## A look at volume per atom and density across crystals of space group Pm

We calculated volume per atom and density for 6 crystals of space group Pm with PBEsol, using VASP, and put the results in the table below. The mean atomic mass is fixed by the formula alone and isn't an output of the calculations.

```
crystal,volume per atom (Å³),density (g/cm³),mean atomic mass (u)
Sr,51.5,2.83,87.62
CsI,47.6,4.53,129.91
K8Pt4H,33.3,4.20,84.16
K2AuH3,17.3,4.46,46.37
Ga3InN4,12.3,6.40,47.50
Be16H,7.7,1.85,8.54
```

There's a general trend here: the larger the volume per atom, the higher the mean atomic mass, more or less. It doesn't hold for Sr compared with CsI. Its volume per atom is larger (51.5 Å³ against 47.6 Å³), yet its mean atomic mass, at 87.62 u, is lower than that of CsI, at 129.91 u. The range of volume per atom runs from 7.7 Å³ for Be16H up to 51.5 Å³ for Sr.